# Table of formation energy and volume per atom for crystals that contain vanadium

The table lists the formation energy and volume per atom of 10 crystals that contain vanadium, calculated with SevenNet-l3i5 in SevenNet 0.13.0.

\begin{tabular}{lrr}
\hline
crystal & formation energy (eV/atom) & volume per atom (Å³) \\
\hline
Li2VSe2 (Fmm2) & -0.80 & 20.59 \\
Hf2VRe3 (P6\_3/mmc) & -0.42 & 17.17 \\
ScVMo2 (P2/m) & 0.09 & 16.24 \\
TaNbV2P4 (Cm) & -0.83 & 14.94 \\
V8N (P4\_2/mnm) & -0.33 & 12.56 \\
V4P2C (P-62m) & -0.80 & 11.87 \\
TaNbVC3 (I4mm) & -0.51 & 10.73 \\
NbVN2 (Pmm2) & -0.95 & 10.00 \\
HfV3N4 (Pm-3m) & -1.15 & 9.67 \\
TiV3N4 (Pm-3m) & -1.18 & 9.01 \\
\hline
\end{tabular}

In most cases, a crystal with a higher formation energy also has a larger volume per atom. Compare V8N and Li2VSe2: the formation energy of V8N is higher (−0.33 eV/atom against −0.80 eV/atom), but its volume per atom is smaller (12.56 Å³ against 20.59 Å³). The volume per atom ranges from 9.01 Å³ for TiV3N4 to 20.59 Å³ for Li2VSe2.